Crystals that contain sulfur: transverse speed of sound and shear modulus

Below are calculated values of the transverse speed of sound and shear modulus for 9 crystals that contain sulfur. The method throughout was SevenNet-0, run in SevenNet 0.13.0.

| crystal | transverse speed of sound (km/s) | shear modulus (GPa) |
|---|---|---|
| LiNbS2 (P-6m2) | 2.09 | 18.6 |
| GaCdCuS3 (Cm) | 2.23 | 22.1 |
| Rb2Al2SO3 (R-3m) | 3.02 | 28.2 |
| Li2Ag2SO (Immm) | 1.71 | 12.4 |
| SrS2 (I4/mcm) | 2.07 | 14.8 |
| LaHS (P4/nmm) | 2.60 | 35.2 |
| LaS (rock salt) | 2.14 | 25.7 |
| BeCu3S4 (P-43m) | 2.26 | 20.6 |
| ZrHfS2O2 (Cmmm) | 2.91 | 49.6 |

Transverse speed of sound and shear modulus broadly go together here: a higher transverse speed of sound usually comes with a higher shear modulus. It does not hold for BeCu3S4 against LaS: transverse speed of sound 2.26 km/s against 2.14 km/s, but shear modulus 20.6 GPa against 25.7 GPa, so the shear modulus of BeCu3S4 is lower. For transverse speed of sound, the extremes are Rb2Al2SO3 at 3.02 km/s and Li2Ag2SO at 1.71 km/s, the former being the highest and the latter the lowest in the set.

It should be kept in mind that calculations of this sort leave open whether all these crystals can be made, and that some are only hypothetical.